The table lists the longitudinal speed of sound, minimum optical phonon frequency, Poisson's ratio and lattice parameter a of 10 crystals of space group Imm2, all calculated with Stillinger-Weber in LAMMPS 22 Jul 2025.

| crystal | longitudinal speed of sound (km/s) | min. optical phonon at Γ (cm⁻¹) | Poisson's ratio | a (Å) |
|---|---|---|---|---|
| CdHg4Te5 | 2.870 | 33 | 0.3376 | 4.57 |
| ZnHg2Te2Se | 3.109 | 47 | 0.3421 | 4.30 |
| Zn2Hg3Te4Se | 3.127 | 36 | 0.3394 | 4.40 |
| ZnHg2Te2S | 3.256 | 47 | 0.3617 | 4.16 |
| Cd5Hg2Te6Se | 3.267 | 30 | 0.3083 | 4.53 |
| Cd4HgTe5 | 3.273 | 40 | 0.3081 | 4.58 |
| Cd5Te4Se | 3.533 | 47 | 0.2916 | 4.51 |
| ZnCd2Te2Se | 3.765 | 66 | 0.2993 | 4.37 |
| Cd3TeSeS | 3.961 | 74 | 0.2674 | 4.30 |
| Zn2CdHg2S5 | 4.340 | 54 | 0.3299 | 4.02 |

The minimum optical phonon frequency and the longitudinal speed of sound tend to move together. Where the minimum optical phonon frequency is higher, the longitudinal speed of sound is mostly higher too. Compare ZnHg2Te2Se and Cd5Hg2Te6Se: the minimum optical phonon frequency is 47 cm⁻¹ for ZnHg2Te2Se and 30 cm⁻¹ for Cd5Hg2Te6Se, while the longitudinal speed of sound is 3.109 km/s and 3.267 km/s. Against the tendency, the longitudinal speed of sound of ZnHg2Te2Se is lower. Averaged over the 7 crystals that contain mercury, the minimum optical phonon frequency is 41 cm⁻¹. The remaining crystals average 62 cm⁻¹.